### Isotopically pure lattice thermal conductivity at 300 K and Poisson's ratio in a set of crystals of space group P-43m that contain phosphorus

Using VASP at the PBEsol level, I obtained the isotopically pure lattice thermal conductivity at 300 K and Poisson's ratio for 7 crystals of space group P-43m that contain phosphorus, as tabulated below.

| crystal | lattice thermal conductivity at 300 K, single isotopes (W/(m K)) | Poisson's ratio |
|---|---|---|
| In4BiP3 | 8 | 0.30 |
| In4SbP3 | 17 | 0.30 |
| Al4SbP3 | 33 | 0.28 |
| Ga4SbP3 | 29 | 0.24 |
| AlB3P4 | 94 | 0.20 |
| B4Sb3P | 227 | 0.18 |
| B4SbP3 | 186 | 0.16 |

In terms of isotopically pure lattice thermal conductivity at 300 K, B4Sb3P (227 W/(m K)) and In4BiP3 (8 W/(m K)) mark the two ends of the set. As a rule, though not without exceptions, the crystals with a higher isotopically pure lattice thermal conductivity at 300 K are those whose Poisson's ratio is lower.

Compare Al4SbP3 and Ga4SbP3. The isotopically pure lattice thermal conductivity at 300 K of Al4SbP3 is higher (33 W/(m K) against 29 W/(m K)), but its Poisson's ratio is higher (0.28 against 0.24), contrary to the tendency. Along the series B4SbP3 186 W/(m K), Al4SbP3 33 W/(m K), Ga4SbP3 29 W/(m K), In4SbP3 17 W/(m K), the isotopically pure lattice thermal conductivity at 300 K falls at every step. Among the crystals, 3 contain boron. Their mean isotopically pure lattice thermal conductivity at 300 K is 169 W/(m K), compared with 22 W/(m K) for the others.